**Calculated ionisation energy and band gap for films with (010) faces**

Below are the ionisation energy and band gap for 13 films with (010) faces. All values are my own calculations, done with HSE06@PBE in GPAW. The structures were relaxed beforehand with PBE, not with the method used here.

```
crystal,crystal structure,film,ionisation energy (eV),band gap (eV)
Al2Ga2InAs2P3(010),Cm,8.0 Å,5.752,1.981
BiSb3Te5Se(010),Cm,4.3 Å,5.442,2.134
K2Au2GeSe4(010),–,"10 Å, Se at the surface",5.714,2.253
AlAgTeSe(010),Cc,13.2 Å,6.029,2.293
Al2Ga2AsP3(010),Cm,7.8 Å,6.015,2.393
YAl3N4(010),Cm,4.9 Å,5.152,2.612
Zn3HgS4(010),Cm,7.9 Å,6.800,2.925
Li2PdO2(010),Immm,3.8 Å,5.164,3.178
AlGa2N3(010),Imm2,14.3 Å,6.777,3.252
ZrHfO4(010),Pmmn,5.4 Å,6.061,4.389
CsPbBr3(010),Pnma,4.7 Å,7.000,4.645
Li2ZrO3(010),C2/c,13.6 Å,6.638,4.838
Li2TaNbO6(010),Amm2,13.3 Å,8.836,5.306
```

Li2TaNbO6(010) has the largest band gap in the table, 5.306 eV, and Al2Ga2InAs2P3(010) has the smallest band gap, 1.981 eV. Sorting by ionisation energy roughly sorts by band gap too, since higher ionisation energies tend to come with larger band gaps. An exception is Al2Ga2InAs2P3(010): its ionisation energy is higher than that of YAl3N4(010) (5.752 eV against 5.152 eV), yet its band gap is smaller (1.981 eV against 2.612 eV). Similar ionisation energy does not mean similar band gap here: AlAgTeSe(010) (6.029 eV, 2.293 eV) and ZrHfO4(010) (6.061 eV, 4.389 eV).